### Computed Debye temperature, Fermi velocity and Poisson's ratio of some crystals that contain ruthenium

The table below lists the Debye temperature, Fermi velocity and Poisson's ratio of 12 crystals that contain ruthenium, as calculated with r2SCAN in VASP 6.6.1.

```
crystal,structure,elastic Debye temperature (K),mean Fermi velocity (×10⁵ m/s),Poisson's ratio
VRu,Imma,497.28,3.779,0.3053
MnRu2Sn,Heusler,422.96,3.102,0.2833
AlGaRu2,Heusler,487.29,5.229,0.2862
Pt3Ru,Cu3Au type,327.30,3.451,0.3289
AlRu,CsCl type,538.71,5.806,0.2753
TiTaRu2,Heusler,365.69,3.561,0.3453
TaRu3,Cu3Au type,428.58,5.066,0.3028
Al2Ru,antifluorite,385.84,7.984,0.3521
VRu3,Cu3Au type,509.44,4.602,0.2922
TiAlRu2,Heusler,482.99,3.435,0.3069
GaRu3,Cu3Au type,297.51,2.871,0.4100
Al2NiRu,Heusler,536.90,4.408,0.2857
```

The Debye temperature ranges from 297.51 K for GaRu3 to 538.71 K for AlRu. Crystals with a higher Poisson's ratio mostly have a lower Debye temperature. The tendency has exceptions. One is VRu, which has a higher Poisson's ratio than MnRu2Sn (0.3053 against 0.2833) but a Debye temperature of 497.28 K, higher than the 422.96 K of MnRu2Sn. Dividing the table into the 5 crystals that contain aluminium and those that do not gives mean Debye temperature values of 486.35 K and 406.97 K respectively. A similar Poisson's ratio does not mean a similar Debye temperature. For MnRu2Sn the values are 0.2833 and 422.96 K, for Al2NiRu they are 0.2857 and 536.90 K.